### Crystals that contain scandium, calculated formation energy and band gap

The table lists the formation energy and band gap of 9 crystals that contain scandium, calculated with PBE in CP2K 2026.2. The mean atomic mass is not a result of the calculations. It follows from the chemical formula.

```
crystal                   formation energy (eV/atom)  mean atomic mass (u)  band gap (eV)
Rb2ScTa2O8 (P4/mmm)                            −2.39                  54.3          0.000
MgScBiSb (P4/nmm)                              −0.37                 100.0          0.000
ScVSbP (P6_3mc)                                −0.82                  62.2          0.000
Sc4Te3 (R-3m)                                  −0.91                  80.4          0.000
Sc4GaN5 (I4/mmm)                               −1.57                  32.0          0.180
Sc2CO (R3m)                                    −1.59                  29.5          1.083
Sc2AlInN4 (C2/m)                               −1.13                  36.0          1.594
YScO3 (cubic perovskite)                       −3.08                  36.4          2.345
LuScAl2O6 (P-3m1)                              −3.23                  37.0          3.810
```

The mean band gap is 1.810 eV for the 4 crystals that contain oxygen and 0.355 eV for the rest. Crystals with a larger band gap generally have a lower formation energy. Although Sc2AlInN4 has a larger band gap than Rb2ScTa2O8 (1.594 eV and 0.000 eV), its formation energy of −1.13 eV/atom is higher than the −2.39 eV/atom of Rb2ScTa2O8. The band gaps given here were calculated with PBE, which tends to yield values smaller than those measured.